The volume per atom and formation energy of crystals of space group Amm2

The table below lists the volume per atom and formation energy of 16 crystals of space group Amm2, all calculated with r2SCAN in the unnamed plane-wave code. Whether all of these crystals can be made is not something these calculations reveal, and some exist only on paper.

```
crystal	volume per atom (Å³)	formation energy (eV/atom)
NaScBi2Sb2	28.101	-0.3599
InAlSb2	27.141	0.0209
PbP2H5CI3	25.406	-0.0693
Al2In2AsP3	23.567	-0.5302
Mg5Zn2Al	18.907	-0.0058
ZrMoSi2Ge2	15.710	-0.2201
TiTaNb5Ru7	15.634	-0.3566
Ni2CuSn	12.947	-0.0748
ZrTi7N4	12.764	-1.4283
RbLuTi2O6	12.067	-3.1952
Ta6CN5	11.477	-1.2214
ThLaW2B8	11.467	-0.5236
Hf2Ta3N5	11.196	-1.3615
Zr2HfTi2NbN6	11.026	-1.7657
ZrMo3CN3	10.685	-0.5401
Ta5Nb3N8	10.619	-1.2729
```

The volume per atom and the formation energy tend to rise together: a larger volume per atom mostly goes with a higher formation energy. The trend does not hold for RbLuTi2O6 and ZrMo3CN3. Although the volume per atom of RbLuTi2O6 is larger (12.067 Å³ against 10.685 Å³), its formation energy of -3.1952 eV/atom is lower than the -0.5401 eV/atom of ZrMo3CN3.